None of the numbers below were measured. The maximum atomic spin moment and maximum gap near the Fermi level of these 9 point defects in crystals that contain nitrogen were calculated with r2SCANh in VASP. For the geometry, an earlier relaxation with PBEsol was used.

| crystal | crystal structure | defect | max. spin moment of an atom (μB) | max. gap near the Fermi level (eV) |
|---|---|---|---|---|
| B2PN | Cm | P vacancy (site 2 of 3), cell of 35 atoms | 0.33 | 1.2 |
| Al3InN4 | P-43m | In vacancy, cell of 31 atoms | 0.49 | 1.4 |
| NaLi3H8N4 | I-4 | Li vacancy (6-fold site), cell of 31 atoms | 0.37 | 1.8 |
| GaAlN2 | R3m | Pb-doped, cell of 28 atoms | 0.17 | 1.8 |
| GaAl3N4 | P3m1 | N interstitial, +3% biaxial strain in the (0001) plane, cell of 33 atoms | 0.35 | 1.9 |
| Ge3N4 | Fd-3m | 16.7% In | 0.16 | 2.0 |
| AlN | wurtzite | 6.25% Pb, +1% biaxial strain in the (0001) plane | 0.19 | 2.3 |
| AlB2N3 | P3m1 | 25% Si | 0.14 | 2.6 |
| Si3N4 | I-43d | 8.33% In | 0.09 | 4.6 |

Here maximum atomic spin moment and maximum gap near the Fermi level pull in opposite directions. Where the maximum atomic spin moment is larger, the maximum gap near the Fermi level is usually smaller. Compare the Li vacancy in NaLi3H8N4 with the P vacancy in B2PN. The Li vacancy in NaLi3H8N4 has a larger maximum atomic spin moment, 0.37 μB against 0.33 μB, and still its maximum gap near the Fermi level, at 1.8 eV, is larger than that of the P vacancy in B2PN, at 1.2 eV.